### Crystals of space group P4_122 compared by formation energy, maximum atomic spin moment and lattice parameter a

We calculated the formation energy, maximum atomic spin moment and lattice parameter a for 13 crystals of space group P4_122 with PBE+U in VASP 6.6.1, and the results are listed below. You do not need a calculation for the mean atomic mass: it comes straight from the formula.

| crystal | formation energy (eV/atom) | max. spin moment of an atom (μB) | a (Å) | mean atomic mass (u) |
|---|---|---|---|---|
| VZnAgO4 | -1.64 | 0.0 | 6.31 | 41 |
| FeCu2F4 | -1.74 | 3.8 | 6.47 | 37 |
| FeAg2F4 | -1.77 | 3.8 | 7.16 | 50 |
| MnCu2F4 | -1.89 | 4.7 | 6.92 | 37 |
| NbNiCuO4 | -1.89 | 1.8 | 6.20 | 40 |
| LiCoMoO4 | -1.93 | 2.6 | 6.07 | 32 |
| NaMnWO4 | -2.10 | 4.6 | 6.46 | 47 |
| LiFeCuF4 | -2.33 | 3.8 | 6.51 | 29 |
| MnTl2F4 | -2.40 | 4.7 | 7.71 | 77 |
| LiMnAgF4 | -2.49 | 4.7 | 6.54 | 35 |
| NaTaMnO4 | -2.74 | 4.6 | 6.48 | 46 |
| NaLiNiF4 | -2.76 | 1.8 | 6.25 | 24 |
| Li2FeF4 | -2.93 | 3.8 | 6.01 | 21 |

As a general tendency, the maximum atomic spin moment is larger where the lattice parameter a is larger. VZnAgO4 and Li2FeF4 go against this. With 6.31 Å, VZnAgO4 has the larger lattice parameter a (for Li2FeF4 it is 6.01 Å), but the maximum atomic spin moment of VZnAgO4, 0.0 μB, is smaller than that of Li2FeF4, 3.8 μB. The lattice parameter a runs from 6.01 Å for Li2FeF4 up to 7.71 Å for MnTl2F4. We can split the table into two groups: 5 crystals that contain manganese, with a mean lattice parameter a of 6.82 Å, and the rest, with a mean of 6.37 Å.

A word of caution: whether all of these crystals can be made is not something these calculations can show. Some of them are only on paper.